Here are the calculated density and mean nearest-neighbour distance for 8 crystals that contain niobium, obtained with LDA in SIESTA. For completeness: the mean atomic mass is derived from the formula alone. These results say nothing about whether every crystal here can be made, and some exist only on paper.

```
crystal	structure	density (g/cm³)	mean nearest-neighbour distance (Å)	mean atomic mass (u)
NbW3SeS7	Pm	7.523	2.4088	79.0
Nb6AlP	Pm-3	7.943	2.5753	76.9
MgNb3	Pm-3n	7.173	2.6747	75.8
TaNbCN	Pmn2_1	11.546	2.2159	75.0
Ta2Nb2RuMoN6	P-6	10.473	2.0410	69.1
Ta3NbO8	P2/m	9.262	1.9919	63.6
TaNbO5	Pm	6.210	1.9162	50.6
TiNbAlC	P-3m1	5.417	2.3018	44.9
```

MgNb3 has the largest mean nearest-neighbour distance in the table (2.6747 Å). The smallest mean nearest-neighbour distance belongs to TaNbO5 (1.9162 Å). Crystals with a higher mean atomic mass mostly have a larger mean nearest-neighbour distance as well, though not without exceptions. Compare NbW3SeS7 with MgNb3: mean atomic mass 79.0 u against 75.8 u, mean nearest-neighbour distance 2.4088 Å against 2.6747 Å. The mean atomic mass of NbW3SeS7 is higher, and still its mean nearest-neighbour distance is smaller. Ta2Nb2RuMoN6 and TiNbAlC do not fit the tendency either. With 69.1 u, the mean atomic mass of Ta2Nb2RuMoN6 is higher than the 44.9 u of TiNbAlC, but the mean nearest-neighbour distance of Ta2Nb2RuMoN6 is smaller, at 2.0410 Å against 2.3018 Å.